For 8 crystals with the wurtzite structure, the elastic constant C13, formation energy, elastic constant C12 and lattice parameter c were determined by calculation. The method was PBE+D3(BJ) and the code was GPAW.

| crystal | C13 (GPa) | formation energy (eV/atom) | C12 (GPa) | c (Å) |
|---|---|---|---|---|
| BN | 56.51 | −1.26 | 134.6 | 4.20 |
| ZnO | 102.30 | −1.43 | 117.0 | 5.26 |
| CuCl | 51.44 | −0.40 | 50.3 | 6.29 |
| ZnSe | 37.43 | −0.65 | 49.9 | 6.56 |
| CuBr | 41.15 | −0.32 | 44.9 | 6.58 |
| CdS | 44.46 | −0.70 | 51.8 | 6.74 |
| CuI | 32.36 | −0.28 | 39.2 | 6.98 |
| CdTe | 27.58 | −0.35 | 34.2 | 7.53 |

On the whole, the data show an inverse tendency, with a lower elastic constant C12 mostly found alongside a higher formation energy. One exception is BN relative to ZnO. The formation energy is −1.26 eV/atom for BN and −1.43 eV/atom for ZnO, but the elastic constant C12 of BN, 134.6 GPa, is higher than the 117.0 GPa of ZnO. Values of the formation energy range from −1.43 eV/atom for ZnO to −0.28 eV/atom for CuI.